**Minimum direct gaps of crystals that contain sulfur**

The table gives the minimum direct gaps calculated for 17 crystals that contain sulfur. The calculations were performed with VASP 6.6.1 at the HSE03 level. The structures used here were obtained from a preceding relaxation with r2SCAN+D3(BJ). The mean atomic mass is included for reference and is derived from the chemical formula rather than from the calculations.

| crystal | mean atomic mass (u) | minimum direct gap (eV) |
|---|---|---|
| BeS (P-3m1) | 20.5 | 5.531 |
| BeS (zinc blende) | 20.5 | 6.609 |
| BeS (wurtzite) | 20.5 | 6.022 |
| Cu2WS4 (I-42m) | 62.7 | 2.472 |
| Bi4Te3S3 (R3m) | 131.5 | 0.624 |
| Mo4TeSe4S3 (P3m1) | 77.0 | 0.863 |
| Sb2TeSeS (R3m) | 96.4 | 0.910 |
| Ga4SeS3 (Cm) | 56.8 | 2.127 |
| TiSn2Se5S (P3m1) | 79.1 | 0.792 |
| W4TeSe4S3 (P3m1) | 106.3 | 0.966 |
| HfTiS4 (P2/m) | 59.1 | 1.053 |
| TiSn2Se2S4 (P3m1) | 63.5 | 0.882 |
| W2TeS3 (Pmc2_1) | 98.6 | 1.679 |
| NbGaSe2S2 (Pm) | 64.1 | 0.367 |
| Mo2TeSeS2 (P3m1) | 77.1 | 1.388 |
| WMo3S8 (Imm2) | 60.7 | 1.869 |
| WSnSeS3 (P3m1) | 79.6 | 1.425 |

Crystals with a higher mean atomic mass tend to have a smaller minimum direct gap. This tendency does not hold for W4TeSe4S3 and NbGaSe2S2. Although W4TeSe4S3 has the higher mean atomic mass of the two (106.3 u against 64.1 u), its minimum direct gap, 0.966 eV, is larger than that of NbGaSe2S2, 0.367 eV. For the 3 crystals that contain beryllium, the minimum direct gap averages 6.054 eV, against 1.244 eV for all other entries. The minimum direct gap ranges from 0.367 eV for NbGaSe2S2 to 6.609 eV for BeS (zinc blende).